Here you find calculated effective hole mass, effective electron mass and formation energy for 8 crystals that contain silicon. The method is MS2, and the program is VASP 6.6.1.

\begin{tabular}{lrrrr}
\hline
crystal & structure & hole mass (mₑ) & electron mass (mₑ) & formation energy (eV/atom) \\
\hline
SiGeO4 & Cmmm & 1.287 & 0.330 & -2.28 \\
SiGe2SnO8 & C2/m & 1.397 & 0.253 & -2.04 \\
SiSn3O8 & P3m1 & 3.080 & 0.371 & -1.68 \\
Si3N4 & P6\_3/m & 1.007 & 0.495 & -1.18 \\
Si5SnN8 & Pm & 1.312 & 0.516 & -0.85 \\
Zr3Si5C8 & P-4 & 0.845 & 0.507 & -0.01 \\
Si5GeSnC5 & R3 & 0.607 & 0.356 & 0.09 \\
Si3Ge5Sn2 & I-4m2 & 0.119 & 0.228 & 0.09 \\
\hline
\end{tabular}

- Of the crystals listed, 3 contain oxygen. Their formation energy averages -2.00 eV/atom, against -0.37 eV/atom for the others.
- As a rule, a higher formation energy comes with a smaller effective hole mass. There may be exceptions.
- The trend is not strict. For SiSn3O8 the formation energy is -1.68 eV/atom, for SiGeO4 it is -2.28 eV/atom. So SiSn3O8 has the higher formation energy. But the effective hole mass of SiSn3O8 (3.080 mₑ) is larger than that of SiGeO4 (1.287 mₑ).